Crystals that contain vanadium: Fermi velocity and degree of spin polarisation near the Fermi level

I ran r2SCAN calculations in VASP for 19 crystals that contain vanadium, and the table collects the resulting Fermi velocity and degree of spin polarisation near the Fermi level. The geometries were relaxed beforehand, using PBE.

```
crystal    structure  mean Fermi velocity (×10⁵ m/s)  degree of spin polarisation (%)
VPbAsN          P3m1                            6.56                             27.1
VInSnC          P3m1                            4.12                             38.3
VWN2          P4/mmm                            3.79                              9.8
VCrAs2         P-3m1                            3.67                             36.0
VMnSb2         P-3m1                            3.60                             39.2
VSnPbC          P3m1                            3.50                              1.4
VMnN2           R-3m                            3.49                             29.0
NbVC2          P-6m2                            3.44                              8.7
VPt3      Cu3Au type                            3.12                             58.8
VOs2Si       Heusler                            2.53                             99.3
VNi2Sb       Heusler                            2.46                             44.3
HfVAsP          Imm2                            2.40                             10.7
VCo2Si       Heusler                            2.35                             99.9
VNi2Sn       Heusler                            2.29                             39.1
VCdN2           R-3m                            2.23                             99.7
VCoN2           R-3m                            2.21                             94.8
VN       zinc blende                            2.11                             70.3
VCo2Sn       Heusler                            1.76                            100.0
VFe2Si       Heusler                            1.69                             88.0
```

VCo2Sn has the highest degree of spin polarisation near the Fermi level here (100.0 %), while VSnPbC sits at the other end with 1.4 %. Crystals with a higher degree of spin polarisation near the Fermi level mostly turn out to have a lower Fermi velocity. The rule does not hold for VInSnC compared with NbVC2. Its degree of spin polarisation near the Fermi level is higher (38.3 % versus 8.7 %), but its Fermi velocity is higher (4.12 ×10⁵ m/s versus 3.44 ×10⁵ m/s). The 3 crystals that contain cobalt have a mean degree of spin polarisation near the Fermi level of 98.2 %, the others one of 43.7 %.